# Results for crystals of space group Pnma: density and density of states near the Fermi level

The table lists density and density of states near the Fermi level for 15 crystals of space group Pnma, calculated with PBE in GPAW.

```
crystal,density (g/cm³),DOS within 0.2 eV of the Fermi level (states/eV per atom)
HfSi,9.95,0.221
PtSi,12.02,0.245
GaAu,11.95,0.264
PtGe,13.19,0.264
PdSi,7.40,0.288
AlNi,5.77,0.384
WP,12.12,0.416
RhGe,9.38,0.491
MnB,6.51,0.516
VAs,6.79,0.605
MoAs,8.63,0.623
YNi,6.06,0.750
FeB,6.89,0.797
CrP,5.66,0.869
VS,5.05,0.946
```

Crystals with a higher density tend to have a lower density of states near the Fermi level. MoAs and AlNi do not follow this tendency. MoAs has the higher density (8.63 g/cm³ against 5.77 g/cm³), but its density of states near the Fermi level is higher (0.623 states/eV per atom against 0.384 states/eV per atom). A second exception is WP against HfSi: the density of WP is higher (12.12 g/cm³ against 9.95 g/cm³), yet its density of states near the Fermi level is higher (0.416 states/eV per atom against 0.221 states/eV per atom).